## Calculated mean nearest-neighbour distance, band gap and surface energy for films that contain fluorine

Here are mean nearest-neighbour distance, band gap and surface energy for 9 films that contain fluorine. Every value was calculated with PBE, using Quantum ESPRESSO.

| crystal | crystal structure | film | mean nearest-neighbour distance (Å) | band gap (eV) | surface energy (J/m²) |
|---|---|---|---|---|---|
| CsKF2(110) | P4/mmm | 11.7 Å | 2.7748 | 4.48 | 0.08 |
| Cs4RbF5(010) | C2/m | 6.4 Å | 2.8759 | 3.88 | 0.27 |
| BaF2(111) | fluorite | 10.8 Å | 2.6819 | 6.07 | 0.28 |
| SnF2(001) | P4_12_12 | 6.3 Å | 2.2055 | 2.81 | 0.31 |
| Ca2PbF6(10-10) | P-3m1 | 3.5 Å | 2.2519 | 4.06 | 0.38 |
| Na2LiF3(10-10) | P-3m1 | 11.0 Å | 2.0503 | 5.08 | 0.64 |
| SrZnPF(100) | P4/nmm | 8.1 Å | 2.3967 | 1.30 | 0.67 |
| Li2HfF6(11-20) | P-31m | 10.1 Å | 1.9301 | 4.78 | 0.84 |
| Al4N3F3(100) | C2 | 4.1 Å | 1.8740 | 0.41 | 1.77 |

Crystals with a larger mean nearest-neighbour distance mostly have a lower surface energy, though not in every case. Compare SrZnPF(100) with SnF2(001): SrZnPF(100) has the larger mean nearest-neighbour distance, 2.3967 Å against 2.2055 Å, while its surface energy of 0.67 J/m² is higher than the 0.31 J/m² of SnF2(001). Al4N3F3(100) has the highest surface energy here (1.77 J/m²), and CsKF2(110) the lowest (0.08 J/m²).